Here are 19 chromium-doped crystals. Their substitution energy and change in volume per atom were calculated with SevenNet-l3i5 in SevenNet.

```
crystal    crystal structure                      defect  substitution energy (eV)  change in volume (%)
Hf3N4                  I-43d  Cr-doped, cell of 28 atoms                      3.97                   2.5
NbC                rock salt  Cr-doped, cell of 32 atoms                      2.03                  -1.2
Nb3B2                 P4/mbm  Cr-doped, cell of 30 atoms                      1.69                  -1.2
TaNbC                   P3m1  Cr-doped, cell of 27 atoms                      1.52                  -1.3
CoSi2               fluorite  Cr-doped, cell of 24 atoms                      1.41                   0.5
WMoSi4              I4_1/amd  Cr-doped, cell of 24 atoms                      0.85                  -0.9
Nb                       bcc  Cr-doped, cell of 32 atoms                      0.67                  -0.7
TiVSi4                P2_1/m  Cr-doped, cell of 24 atoms                      0.54                  -0.7
WSiC2                   P3m1  Cr-doped, cell of 32 atoms                      0.42                  -0.6
Co2NiS4               spinel  Cr-doped, cell of 28 atoms                      0.40                   1.9
W3Mo2                 I4/mmm  Cr-doped, cell of 25 atoms                      0.34                  -0.9
W3Mo4                    R3m  Cr-doped, cell of 28 atoms                      0.24                  -0.9
V2H                     C2/m  Cr-doped, cell of 36 atoms                      0.07                  -0.7
MoN                   P6_3mc  Cr-doped, cell of 32 atoms                     -0.01                  -1.2
Fe2CoNi5                Pmmm  Cr-doped, cell of 32 atoms                     -0.05                   0.0
MnAlFe2              Heusler  Cr-doped, cell of 32 atoms                     -0.16                  -0.6
Mn3Fe3Co2              P-4m2  Cr-doped, cell of 32 atoms                     -0.19                  -0.3
TaMo3N4                P-3m1  Cr-doped, cell of 32 atoms                     -0.22                  -1.1
CoCu2SnS4              I-42m  Cr-doped, cell of 32 atoms                     -0.27                   0.9
```

I see no consistent link between the substitution energy and the change in volume per atom in these data. Cr-doped Hf3N4 tops the table in change in volume per atom with 2.5 %, while Cr-doped TaNbC sits at the bottom with -1.3 %.

Energies refer to neutral defects, and the pure elements serve as the reservoir for exchanged atoms.